**Computed density of states near the Fermi level, density and volume per atom of crystals that contain silicon**

This data set lists the density of states near the Fermi level, density and volume per atom of 7 crystals that contain silicon, all calculated with LDA in VASP 6.6.1.

| crystal | structure | DOS within 0.2 eV of the Fermi level (states/eV per atom) | density (g/cm³) | volume per atom (Å³) |
|---|---|---|---|---|
| Hf3Co3Si2Ge | P-6 | 0.67 | 11.17 | 13.897 |
| NiIrSi2 | Pmn2_1 | 0.17 | 9.81 | 12.993 |
| CoRuSi4 | R-3m | 0.35 | 5.61 | 13.435 |
| CdSiAs2 | P3m1 | 0.38 | 5.07 | 23.753 |
| NaCdSi | P4/nmm | 0.38 | 4.19 | 21.608 |
| SrSiCO | P3m1 | 0.93 | 3.60 | 16.564 |
| SiC | I-4m2 | 0.22 | 3.20 | 10.417 |

Of all crystals in the table, SrSiCO has the highest density of states near the Fermi level (0.93 states/eV per atom) and NiIrSi2 the lowest (0.17 states/eV per atom). In most cases, a crystal whose density of states near the Fermi level is higher also has a volume per atom that is larger, although there are exceptions. SrSiCO and CdSiAs2 go against this tendency. The density of states near the Fermi level of SrSiCO (0.93 states/eV per atom) is higher than that of CdSiAs2 (0.38 states/eV per atom), yet its volume per atom (16.564 Å³) is smaller than the volume per atom of CdSiAs2 (23.753 Å³).